Table of entropy at 298 K, heat capacity at 300 K and volume per atom for crystals that contain tellurium

Calculations with PBEsol, run in VASP, provide the entropy at 298 K, heat capacity at 300 K and volume per atom of the 6 crystals that contain tellurium below.

```
crystal,entropy at 298 K (J/(K·mol of atoms)),isobaric heat capacity at 300 K (J/(K·mol of atoms)),volume per atom (Å³)
MgHgTe2 (P-4m2),46,24.02,33.97
PbTe (rock salt),55,25.54,33.42
ZnCdTeSe (P3m1),43,24.21,28.07
Hg4TeS3 (P-43m),47,23.84,27.66
CdCu2SiTe4 (I-42m),41,23.86,27.35
CoTe2 (Pnnm),36,24.66,20.95
```

As a rule, the volume per atom is larger where the entropy at 298 K is higher, with some exceptions. Compared with MgHgTe2, PbTe has a higher entropy at 298 K (55 J/(K·mol of atoms) against 46 J/(K·mol of atoms)) and still a volume per atom that is smaller (33.42 Å³ against 33.97 Å³). MgHgTe2 shows the largest volume per atom in the table, at 33.97 Å³, while CoTe2 shows the smallest volume per atom, at 20.95 Å³.